This table covers 11 lutetium-doped crystals. Its columns give the distance to the site's neighbours, gap between filled and empty levels and change in volume per atom. The numbers come from r2SCAN+rVV10 calculations run in the unnamed code.

<table>
<tr><th>crystal</th><th>crystal structure</th><th>defect</th><th>mean distance to neighbours (Å)</th><th>gap between filled and empty levels (eV)</th><th>change in volume (%)</th></tr>
<tr><td>LaAlO3</td><td>R-3c</td><td>Lu-doped, cell of 40 atoms</td><td>2.632</td><td>4.608</td><td>-0.8</td></tr>
<tr><td>Y2O3</td><td>C2/m</td><td>Lu-doped, cell of 30 atoms</td><td>2.333</td><td>4.552</td><td>-0.6</td></tr>
<tr><td>SrSc2O4</td><td>Cmcm</td><td>Lu-doped, cell of 42 atoms</td><td>2.214</td><td>3.229</td><td>1.0</td></tr>
<tr><td>InSe</td><td>R3m</td><td>Lu-doped, cell of 28 atoms</td><td>2.752</td><td>0.948</td><td>1.2</td></tr>
<tr><td>MoO3</td><td>P2_1/c</td><td>Lu-doped, cell of 32 atoms</td><td>2.147</td><td>0.853</td><td>4.4</td></tr>
<tr><td>ScInTe3</td><td>Cmc2_1</td><td>Lu-doped, cell of 30 atoms</td><td>3.019</td><td>0.756</td><td>0.9</td></tr>
<tr><td>GeSb2Te4</td><td>R3m</td><td>Lu-doped, cell of 28 atoms</td><td>3.014</td><td>0.333</td><td>0.4</td></tr>
<tr><td>SnS2</td><td>P6_3mc</td><td>Lu-doped, cell of 24 atoms</td><td>2.641</td><td>0.000</td><td>-1.3</td></tr>
<tr><td>Ba3MoO6</td><td>C2/m</td><td>Lu-doped, cell of 40 atoms</td><td>2.235</td><td>0.000</td><td>-3.0</td></tr>
<tr><td>ZrSiO4</td><td>I4_1/amd</td><td>Lu-doped, cell of 48 atoms</td><td>2.274</td><td>0.000</td><td>1.0</td></tr>
<tr><td>PbTiO3</td><td>P4mm</td><td>Lu-doped, cell of 40 atoms</td><td>2.129</td><td>0.000</td><td>3.3</td></tr>
</table>

Does the gap between filled and empty levels depend on the distance to the site's neighbours here? The table gives no clear sign of it. The distance to the site's neighbours hardly differs between Lu-doped SrSc2O4 (2.214 Å) and Lu-doped Ba3MoO6 (2.235 Å). The gap between filled and empty levels differs clearly: 3.229 eV for Lu-doped SrSc2O4, 0.000 eV for Lu-doped Ba3MoO6.